Table of lattice parameter a, density and formation energy for crystals of space group P-4m2 that contain antimony

This table contains 13 crystals of space group P-4m2 that contain antimony. Their lattice parameter a, density and formation energy were not taken from experiment but calculated with SevenNet-l3i5 in SevenNet 0.13.0.

| crystal | a (Å) | density (g/cm³) | formation energy (eV/atom) |
|---|---|---|---|
| TlNiSb2 | 4.67 | 7.231 | 0.17 |
| GaTlSb2 | 4.56 | 6.239 | -0.02 |
| InNiSb2 | 4.63 | 6.136 | 0.10 |
| In4Sb3N | 4.35 | 5.817 | 0.10 |
| Ga4BiSb3 | 4.41 | 5.797 | -0.09 |
| In4Sb3As | 4.60 | 5.369 | -0.14 |
| GaInSb2 | 4.55 | 5.368 | -0.12 |
| In2SbAs | 4.51 | 5.360 | -0.16 |
| Ga2SbP | 4.13 | 4.864 | -0.23 |
| InAlSb2 | 4.54 | 4.817 | -0.14 |
| GaAlSb2 | 4.39 | 4.721 | -0.15 |
| AlInSbP | 4.28 | 4.337 | -0.23 |
| Al2SbP | 4.13 | 3.379 | -0.34 |

Among the listed crystals, the density of TlNiSb2 is highest and that of Al2SbP is lowest, with 7.231 g/cm³ and 3.379 g/cm³ respectively. In general, a higher formation energy goes with a higher density in this table, although the relation does not hold for every pair.

Against this tendency, the density of InAlSb2 (4.817 g/cm³) is lower than that of In2SbAs (5.360 g/cm³), even though the formation energy of InAlSb2 (-0.14 eV/atom) is higher than that of In2SbAs (-0.16 eV/atom). A mean density of 4.193 g/cm³ is obtained for the 3 crystals that contain phosphorus, compared with 5.686 g/cm³ for the others.